This table contains calculated lattice parameter a and density of states near the Fermi level for 10 crystals with the cubic Laves structure. Method: r2SCAN+rVV10. Code: VASP 6.6.1.

| crystal | a (Å) | DOS within 0.2 eV of the Fermi level (states/eV per atom) |
|---|---|---|
| ZrCo2 | 6.8212 | 1.205 |
| ScNi2 | 6.8343 | 0.671 |
| ZrCr2 | 7.0785 | 0.612 |
| ZrV2 | 7.3154 | 2.016 |
| CaRh2 | 7.4858 | 1.014 |
| CaIr2 | 7.5232 | 0.895 |
| ZrMo2 | 7.5849 | 0.515 |
| CaPt2 | 7.6378 | 0.666 |
| CaPd2 | 7.6488 | 0.511 |
| SrPd2 | 7.8313 | 0.381 |

Extremes of density of states near the Fermi level: maximum 2.016 states/eV per atom (ZrV2), minimum 0.381 states/eV per atom (SrPd2). Crystals with a higher density of states near the Fermi level tend to have a smaller lattice parameter a. An exception is CaIr2: its density of states near the Fermi level is higher than that of ZrCr2 (0.895 states/eV per atom against 0.612 states/eV per atom), yet its lattice parameter a is larger (7.5232 Å against 7.0785 Å).